The table lists the band gaps of 10 crystals that contain gallium, calculated with OFR2 in VASP. The structures used in these calculations had previously been relaxed with r2SCAN. Unlike the other columns, the mean atomic mass was derived from the formula.

```
crystal       structure  mean atomic mass (u)  band gap (eV)
TaGaO4             C2/m                  52.4            4.2
NbGaO4             C2/m                  37.8            3.6
Ga2GeO5            C2/c                  36.5            2.7
GaSbO4             C2/m                  42.6            1.5
Al2Ga5As4P3         R3m                  56.8            1.2
Ga3In2P5            R3m                  59.4            0.9
LuGa5Co          P4/mmm                  83.2            0.0
Nb15Ga            Pm-3m                  91.5            0.0
Al2Ga5Sb3As4        R3m                  76.3            0.0
GaInAs2          P4/mmm                  83.6            0.0
```

Averaged over the 4 crystals that contain oxygen, the band gap is 3.0 eV, while the other crystals give a mean of 0.3 eV. A higher mean atomic mass is mostly accompanied by a smaller band gap in this table. An exception is TaGaO4: its mean atomic mass is higher than that of Ga2GeO5 (52.4 u against 36.5 u), yet its band gap is larger (4.2 eV against 2.7 eV).